On the surface energy and minimum direct gap of films with (110) faces

Listed below are the surface energy and minimum direct gap of 7 films with (110) faces, each of them calculated at the RPBE level with SIESTA.

```
crystal	crystal structure	film	surface energy (J/m²)	minimum direct gap (eV)
AlN(110)	zinc blende	9.3 Å	2.272	2.96
ZrSiO4(110)	I4_1/amd	4.7 Å	1.028	3.86
BSb(110)	zinc blende	3.7 Å	0.778	1.72
SiGeO4(110)	I4_1md	4.3 Å	0.573	2.76
KNaAu2(110)	P4/mmm	5.3 Å	0.256	0.36
TiO2(110)	rutile	6.6 Å	0.186	2.28
Sn4PbTe5(110)	I4/mmm	12.9 Å	0.053	0.76
```

- Looking across the table, the minimum direct gap is mostly larger where the surface energy is higher, even if this does not hold for every pair of crystals.
- An exception can be seen in AlN(110) compared with ZrSiO4(110), since AlN(110) has a higher surface energy (2.272 J/m² as opposed to 1.028 J/m²) but a smaller minimum direct gap (2.96 eV as opposed to 3.86 eV).
- The mean minimum direct gap is 2.97 eV among the 3 crystals that contain oxygen and 1.45 eV among those that do not.